I ran r2SCAN calculations in the unnamed plane-wave code for 6 crystals of three elements, and the table gives the density, mean nearest-neighbour distance and minimum direct gap that came out of them. The column for mean atomic mass needs no calculation. It follows from the formula of each crystal.

| crystal | mean atomic mass (u) | density (g/cm³) | mean nearest-neighbour distance (Å) | minimum direct gap (eV) |
|---|---|---|---|---|
| Ca3BiP (P-6m2) | 72.0 | 3.28 | 2.8979 | 0.581 |
| Ca3SnSe4 (Pmmm) | 69.4 | 4.32 | 2.9741 | 1.637 |
| HfWO5 (I4mm) | 63.2 | 5.47 | 1.8617 | 1.994 |
| HfSi4C5 (I-4) | 35.1 | 5.14 | 1.9155 | 2.270 |
| ZrTiO4 (Pmma) | 33.8 | 4.37 | 1.9840 | 2.616 |
| Li3SbO4 (I4/mmm) | 25.8 | 4.71 | 2.0026 | 3.121 |

Of all the crystals here, Li3SbO4 has the largest minimum direct gap (3.121 eV), while Ca3BiP has the smallest (0.581 eV). In this table the mean atomic masses run strictly against the minimum direct gaps: the crystal first by one is last by the other, and so on down the list. Averaged over the 3 crystals that contain oxygen, the minimum direct gap is 2.577 eV, compared with 1.496 eV for the remaining crystals.